### Table of densities of states near the Fermi level for crystals of space group R-3m

The densities of states near the Fermi level of 11 crystals of space group R-3m were calculated with r2SCAN, using VASP, and are given in the table. The mean atomic mass is fixed by the formula and is not a result of the runs.

| crystal | DOS within 0.2 eV of the Fermi level (states/eV per atom) | mean atomic mass (u) |
|---|---|---|
| SnPb | 0.50 | 163 |
| MnW3 | 0.75 | 152 |
| Cd3HgSe4 | 0.33 | 107 |
| Ta2Al3Co | 0.75 | 84 |
| Ni4CuAgSn2 | 0.50 | 80 |
| Ni3Cu3Sn2 | 0.40 | 76 |
| ZrTaC2 | 0.27 | 74 |
| Ga4C | 0.25 | 58 |
| Ti2Ta2VC5 | 0.32 | 57 |
| HfTi3N4 | 0.37 | 47 |
| ZrTiC2 | 0.13 | 41 |

Mean density of states near the Fermi level: 0.24 states/eV per atom for the 4 crystals that contain carbon, 0.51 states/eV per atom for the others. Crystals with a higher density of states near the Fermi level mostly have a higher mean atomic mass, with some exceptions.

Compare HfTi3N4 and ZrTaC2. HfTi3N4 has a higher density of states near the Fermi level (0.37 states/eV per atom vs 0.27 states/eV per atom), but its mean atomic mass is lower: 47 u vs 74 u. The same holds for Ta2Al3Co and SnPb, with 0.75 states/eV per atom and 0.50 states/eV per atom for density of states near the Fermi level, and 84 u and 163 u for mean atomic mass. So Ta2Al3Co combines the higher density of states near the Fermi level with the lower mean atomic mass.